Here we look at 10 crystals that contain silicon. Their formation energy and volume per atom were calculated with r2SCAN, using VASP 6.6.1, and are collected in the table.

```json
[
  {"crystal": "Si3GeSn3Pb2C3 (Cm)", "formation energy (eV/atom)": 0.55, "volume per atom (Å³)": 21.487},
  {"crystal": "TaSiC2 (Pmm2)", "formation energy (eV/atom)": 0.45, "volume per atom (Å³)": 11.581},
  {"crystal": "ZrSiGe4Sn2 (Pm)", "formation energy (eV/atom)": 0.17, "volume per atom (Å³)": 27.173},
  {"crystal": "NbV3Si4 (Pmmm)", "formation energy (eV/atom)": -0.30, "volume per atom (Å³)": 13.494},
  {"crystal": "Ni3IrSi8 (Pm-3m)", "formation energy (eV/atom)": -0.42, "volume per atom (Å³)": 13.530},
  {"crystal": "ZrTaSi4 (C2/m)", "formation energy (eV/atom)": -0.44, "volume per atom (Å³)": 15.759},
  {"crystal": "TaRu3Si2 (P4/mmm)", "formation energy (eV/atom)": -0.58, "volume per atom (Å³)": 13.470},
  {"crystal": "VIrSi (half-Heusler)", "formation energy (eV/atom)": -0.75, "volume per atom (Å³)": 15.569},
  {"crystal": "SiGeO4 (Fmmm)", "formation energy (eV/atom)": -2.34, "volume per atom (Å³)": 19.291},
  {"crystal": "ZrSiGeO6 (P2)", "formation energy (eV/atom)": -2.73, "volume per atom (Å³)": 18.205}
]
```

In this set, no crystal has a volume per atom above that of ZrSiGe4Sn2 (27.173 Å³), and none has one below that of TaSiC2 (11.581 Å³). Knowing the formation energy of a crystal here tells us little about its volume per atom. Splitting the table helps: the 4 crystals that contain germanium average 21.539 Å³ in volume per atom, while the others average 13.901 Å³.